Calculated band gaps for crystals of space group Pmm2 that contain sulfur

This entry covers 9 crystals of space group Pmm2 that contain sulfur. Their band gaps come from r2SCAN+D3(BJ) calculations run in VASP. The crystal structures were relaxed with r2SCAN before these calculations. Keep in mind that the mean atomic mass comes straight from the formula, not from the calculations.

```
crystal     band gap (eV)  mean atomic mass (u)
Mg3HgSe2S2            1.8                 61.95
Mg2Cd2Te3S            1.6                 86.04
Zn3CdS4               2.3                 54.60
Zn3HgSe2S2            1.1                 77.35
Mg2Hg2Te3S            0.8                108.08
Be3HgSe2S2            1.8                 56.21
Cd4TeSe2S             0.8                 95.91
Mg2Zn2Te3S            1.6                 74.28
Cd3HgSe2S2            0.7                 94.99
```

A larger band gap tends to come with a lower mean atomic mass in this table. Mg2Hg2Te3S and Cd3HgSe2S2 go against this: Mg2Hg2Te3S has a band gap of 0.8 eV and Cd3HgSe2S2 one of 0.7 eV, but the mean atomic mass is 108.08 u for Mg2Hg2Te3S and 94.99 u for Cd3HgSe2S2, so that of Mg2Hg2Te3S is higher. The band gap ranges from 0.7 eV for Cd3HgSe2S2 up to 2.3 eV for Zn3CdS4.